**Crystals of space group Fm-3m that contain iodine: formation energy, lattice parameter a and band gap**

The table lists the formation energy, lattice parameter a and band gap of 11 crystals of space group Fm-3m that contain iodine, all calculated with PBEsol in the unnamed plane-wave code.

| crystal | formation energy (eV/atom) | a (Å) | band gap (eV) |
|---|---|---|---|
| Na2PdI6 | −0.74 | 10.844 | 0.000 |
| Rb2PdI6 | −0.97 | 11.043 | 0.000 |
| Cs2PdI6 | −1.03 | 11.172 | 0.000 |
| Cs2WI6 | −0.92 | 11.238 | 0.000 |
| Rb2SnI6 | −1.07 | 11.460 | 0.000 |
| Cs2HfI6 | −1.47 | 11.523 | 2.020 |
| Cs2ZrI6 | −1.48 | 11.531 | 1.655 |
| Cs2SnI6 | −1.14 | 11.549 | 0.000 |
| Cs2InAgI6 | −1.05 | 11.706 | 0.000 |
| Cs2GePbI6 | −1.10 | 12.081 | 0.747 |
| Na6CdI8 | −1.29 | 12.748 | 2.571 |

The largest lattice parameter a belongs to Na6CdI8 (12.748 Å) and the smallest to Na2PdI6 (10.844 Å). Crystals with a higher formation energy tend to have a smaller lattice parameter a. Not every pair fits, however. Compared with Cs2HfI6, Cs2InAgI6 has the higher formation energy, −1.05 eV/atom against −1.47 eV/atom, and still its lattice parameter a of 11.706 Å is larger than the 11.523 Å of Cs2HfI6. Among the crystals, 3 contain palladium. Their lattice parameter a averages 11.020 Å, while that of the others averages 11.729 Å. It is worth keeping in mind that PBEsol tends to give band gaps smaller than those found in measurements.